# Electron affinity, band gap and ionisation energy for a set of films with (001) faces

The table lists 6 films with (001) faces with their electron affinity, band gap and ionisation energy, all calculated with PBE+D3 in GPAW. Before these calculations, the structures had been relaxed with PBEsol.

| crystal | crystal structure | film | electron affinity (eV) | band gap (eV) | ionisation energy (eV) |
|---|---|---|---|---|---|
| SiO2(001) | P4_12_12 | 8.8 Å | 3.8 | 4.0 | 7.79 |
| BiAsO4(001) | I4_1/a | 8.7 Å | 4.3 | 2.6 | 6.86 |
| BeO(001) | P4_2/mnm | 4.0 Å | 1.9 | 4.8 | 6.68 |
| Na5Br2Cl3(001) | C2/m | 12.8 Å | 2.0 | 4.5 | 6.58 |
| NaBr(001) | rock salt | 14.8 Å | 2.1 | 4.3 | 6.35 |
| TeO2(001) | P4_32_12 | 9.3 Å | 2.8 | 2.4 | 5.26 |

Crystals with a larger band gap mostly have a smaller electron affinity, though not in every case. Compare SiO2(001) and TeO2(001): the band gap is 4.0 eV for SiO2(001) and 2.4 eV for TeO2(001), while the electron affinity is 3.8 eV and 2.8 eV. So here the larger band gap goes with the larger electron affinity. The band gap ranges from 2.4 eV for TeO2(001) up to 4.8 eV for BeO(001).